For 8 crystals that contain sulfur, the table gives the band gap, mean nearest-neighbour distance and density as calculated with r2SCAN+D3(BJ) using VASP. The mean atomic mass is not a calculated result but follows from the formula.

| crystal | structure | mean atomic mass (u) | band gap (eV) | mean nearest-neighbour distance (Å) | density (g/cm³) |
|---|---|---|---|---|---|
| SnS2 | I-42d | 61 | 2.2 | 2.4055 | 3.7 |
| TiMo3S8 | P-6m2 | 49 | 0.0 | 2.4054 | 4.5 |
| Zr4Se7S | Pm | 79 | 0.6 | 2.6561 | 5.2 |
| VWMo2S8 | Pmm2 | 57 | 0.0 | 2.3763 | 5.4 |
| HfSnTeS3 | Pm | 87 | 0.0 | 2.5996 | 5.6 |
| Nb2W2Se3S5 | Pm | 79 | 0.0 | 2.4632 | 6.7 |
| Hf4Te3SeS4 | P1 | 109 | 0.3 | 2.6221 | 6.9 |
| Ta2WSe4S2 | P3m1 | 103 | 0.0 | 2.5308 | 8.0 |

- The highest density is found for Ta2WSe4S2 and the lowest for SnS2, with 8.0 g/cm³ and 3.7 g/cm³.
- Crystals with a higher mean atomic mass tend to have a higher density, though not in every case.
- Compared with TiMo3S8, SnS2 has the higher mean atomic mass (61 u against 49 u) and still the lower density (3.7 g/cm³ against 4.5 g/cm³).
- SnS2 has heavier atoms than TiMo3S8 and is still less dense. This follows from its larger volume per atom, 27.090 Å³ against 18.121 Å³, with density being mean atomic mass over volume per atom.
- A mean density of 6.7 g/cm³ holds for the 4 crystals that contain selenium, and one of 4.8 g/cm³ for the others.